**Calculated net spin moment per atom, formation energy and band gap of crystals of space group R3c**

For this exercise we computed the net spin moment per atom, formation energy and band gap of 7 crystals of space group R3c with PBEsol, using VASP, and collected the results in the following table.

<table>
<tr><th>crystal</th><th>net moment per atom (μB)</th><th>formation energy (eV/atom)</th><th>band gap (eV)</th></tr>
<tr><td>HfMnO3</td><td>1.000</td><td>-2.6803</td><td>1.589</td></tr>
<tr><td>HfNiO3</td><td>0.000</td><td>-2.4220</td><td>1.173</td></tr>
<tr><td>ZrNiO3</td><td>0.000</td><td>-2.3409</td><td>1.150</td></tr>
<tr><td>TiNiO3</td><td>0.000</td><td>-2.1814</td><td>0.956</td></tr>
<tr><td>FeRuO3</td><td>0.733</td><td>-1.0733</td><td>0.000</td></tr>
<tr><td>FeSbS3</td><td>0.000</td><td>-0.2687</td><td>0.000</td></tr>
<tr><td>VInO3</td><td>0.395</td><td>-1.9326</td><td>0.000</td></tr>
</table>

Crystals with a larger band gap tend to have a lower formation energy. Of all the crystals here, FeSbS3 has the highest formation energy (-0.2687 eV/atom), while HfMnO3 has the lowest (-2.6803 eV/atom).